For 8 crystals of space group I4/mcm that contain lead the table gives density and volume per atom. The numbers were calculated with MACE-MPA-0, run in MACE 0.3.16. Mean atomic mass is read off the composition, so it is not a result of the runs.

```json
[
  {"crystal": "AuPb2", "mean atomic mass (u)": 204, "density (g/cm³)": 12.57, "volume per atom (Å³)": 26.916},
  {"crystal": "RhPb2", "mean atomic mass (u)": 172, "density (g/cm³)": 12.53, "volume per atom (Å³)": 22.860},
  {"crystal": "RuPbO3", "mean atomic mass (u)": 71, "density (g/cm³)": 9.28, "volume per atom (Å³)": 12.752},
  {"crystal": "PbTiO3", "mean atomic mass (u)": 61, "density (g/cm³)": 8.02, "volume per atom (Å³)": 12.554},
  {"crystal": "BaPbO3", "mean atomic mass (u)": 79, "density (g/cm³)": 7.94, "volume per atom (Å³)": 16.410},
  {"crystal": "SrPbO3", "mean atomic mass (u)": 69, "density (g/cm³)": 7.44, "volume per atom (Å³)": 15.297},
  {"crystal": "CaPbO3", "mean atomic mass (u)": 59, "density (g/cm³)": 6.77, "volume per atom (Å³)": 14.493},
  {"crystal": "MgPbSe2", "mean atomic mass (u)": 97, "density (g/cm³)": 6.41, "volume per atom (Å³)": 25.217}
]
```

The largest volume per atom belongs to AuPb2, at 26.916 Å³, and the smallest volume per atom to PbTiO3, at 12.554 Å³. As the volume per atom goes up, the mean atomic mass mostly goes up with it. Take SrPbO3 and RuPbO3: the volume per atom is larger for SrPbO3 (15.297 Å³ against 12.752 Å³), but the mean atomic mass is lower (69 u against 71 u). The series CaPbO3 14.493 Å³, SrPbO3 15.297 Å³, BaPbO3 16.410 Å³ shows the volume per atom rising at each step down the group. Averaged over the 5 crystals that contain oxygen, the volume per atom is 14.301 Å³, against 24.998 Å³ for the rest.